**A table of crystals of four elements with their bulk modulus, formation energy and band gap**

We calculated the bulk modulus, formation energy and band gap for 13 crystals of four elements with r2SCAN in the unnamed code. The results are given in the table.

| crystal | structure | bulk modulus (GPa) | formation energy (eV/atom) | band gap (eV) |
|---|---|---|---|---|
| Ta2NbVC2 | P3m1 | 249 | -0.63 | 0.000 |
| TaAgPtRu | F-43m | 239 | -0.18 | 0.000 |
| NbMoSiC | P-6m2 | 232 | -0.39 | 0.000 |
| LaNbSi2O8 | I-4m2 | 188 | -3.02 | 2.653 |
| Sc4Au4GeSn3 | P-43m | 102 | -0.84 | 0.259 |
| Ba2AlOsS6 | Fm-3m | 83 | -1.17 | 0.000 |
| WMoPb2O8 | I-4 | 76 | -2.03 | 3.206 |
| ZnSnAsP | Cc | 68 | -0.27 | 0.759 |
| InCuSeS | Cc | 67 | -0.61 | 0.246 |
| Th2BrN2Cl | P4mm | 64 | -2.37 | 2.913 |
| Ge2SnPbSe4 | P4/mmm | 55 | -0.28 | 0.000 |
| GaIn3Sb2As2 | P-4m2 | 52 | -0.28 | 0.000 |
| LaZnSbSe | P4/nmm | 40 | -1.11 | 0.000 |

In this table, the band gap and the bulk modulus showed no clear relation to each other.